The values of volume per atom, formation energy and density in this table are calculated, not measured. They come from PET-MAD-S 1.6 runs in UPET 0.3.1 for 14 crystals that contain niobium.

| crystal | structure | volume per atom (Å³) | formation energy (eV/atom) | density (g/cm³) |
|---|---|---|---|---|
| LuNbN2F2 | P-4m2 | 11.88 | −2.4333 | 7.78 |
| LaNbS4 | C2/c | 23.63 | −1.6423 | 4.22 |
| TaNb3Ge2Se2 | C2 | 17.58 | −0.5492 | 9.01 |
| Ca4NbSbS8 | C2/m | 24.47 | −1.5166 | 3.06 |
| Zr2HfNbN4 | Cmmm | 11.72 | −1.7503 | 9.03 |
| TaNb2N3 | Immm | 10.86 | −1.1397 | 10.42 |
| Ca4NbPS8 | C2/m | 22.59 | −1.4846 | 2.84 |
| TaNbCN | P4/mmm | 11.00 | −0.8963 | 11.32 |
| Ta3NbN4 | Imm2 | 10.77 | −1.3591 | 13.33 |
| NbC | zinc blende | 14.12 | −0.1362 | 6.17 |
| NbMo | Imma | 16.93 | −0.0843 | 9.26 |
| Ta3NbGe2Se2 | C2 | 17.50 | −0.4439 | 11.14 |
| Nb3Mo | Fm-3m | 17.47 | −0.0331 | 8.90 |
| Zr2HfNbSi4 | Pmmm | 17.49 | −0.4580 | 6.72 |

- Ca4NbSbS8 has the largest volume per atom in the table, at 24.47 Å³. Ta3NbN4 has the smallest, at 10.77 Å³.
- In this table, the volume per atom tends to be smaller where the density is higher.
- Compare Ta3NbGe2Se2 with LuNbN2F2. The density of Ta3NbGe2Se2 is higher, at 11.14 g/cm³ versus 7.78 g/cm³. Its volume per atom, at 17.50 Å³ versus 11.88 Å³, is larger all the same.
- Density is mean atomic mass over volume per atom. For Ta3NbGe2Se2, the larger volume per atom is outweighed by heavier atoms. Their mean mass is 117.4 u, against 55.6 u for LuNbN2F2. This makes Ta3NbGe2Se2 the denser crystal.
- One more exception comes from TaNb3Ge2Se2 and NbC. Although the density of TaNb3Ge2Se2 is higher at 9.01 g/cm³, compared with 6.17 g/cm³ for NbC, the volume per atom of TaNb3Ge2Se2 is larger at 17.58 Å³, compared with 14.12 Å³ for NbC.
- TaNb3Ge2Se2 has the larger volume per atom, yet it is denser than NbC. Its atoms are heavier on average, 95.4 u against 52.5 u. Density is mean atomic mass over volume per atom, so this accounts for the difference.
- Zr2HfNbN4 and Nb3Mo are close in density: 9.03 g/cm³ and 8.90 g/cm³. In volume per atom they are far apart: 11.72 Å³ and 17.47 Å³.

These results do not settle whether each crystal can be made. Some are purely theoretical.